The following elastic constant C33, bulk modulus and elastic constant C13 values were obtained from unnamed-code calculations with r2SCAN+D3(BJ). The set comprised 19 crystals of three elements.

```
crystal   structure  C33 (GPa)  bulk modulus (GPa)  C13 (GPa)
ScGaN2         P3m1     208.21              164.55      123.8
ScInN2         P3m1     161.05              144.69      111.9
MgGeO3          R-3     320.15              193.01       90.3
Al3AsP2        P3m1     173.59               87.74       44.7
AgInTe2       I-42d      54.73               44.07       38.8
Ba6GaN5    P6_3/mcm     109.16               57.69       31.4
Bi2Sb2S3       R-3m      29.16               35.46       25.4
In4Se3S        P3m1      33.67               27.79       11.7
GeSeS          P3m1      31.72               39.43       10.7
In2TeSe         R3m      28.56               23.97       10.7
ScSiTe3       P-31m      28.07               25.74        9.5
Ga2TeSe         R3m      29.56               27.99        9.5
Ga2TeSe       P-6m2      29.11               28.00        9.4
Ga4Se3S        P3m1      34.64               32.47        9.1
ScSiSe3       P-31m      32.79               31.42        8.9
Al4Se3S        P3m1      33.97               31.82        8.9
TaMoS4        P-6m2      56.23               58.49        8.4
ScSiS3        P-31m      34.55               34.65        8.1
HfMoS4        P-6m2      46.69               50.53        8.0
```

As a rule, where the elastic constant C33 was higher, the bulk modulus was higher too. The trend did not hold for In4Se3S compared with Bi2Sb2S3. Although In4Se3S had the higher elastic constant C33 (33.67 GPa versus 29.16 GPa), its bulk modulus (27.79 GPa) was lower than that of Bi2Sb2S3 (35.46 GPa). Another departure from the tendency was recorded for Ga4Se3S against GeSeS. Although Ga4Se3S had the higher elastic constant C33 of the two (34.64 GPa versus 31.72 GPa), its bulk modulus was lower than that of GeSeS (32.47 GPa versus 39.43 GPa).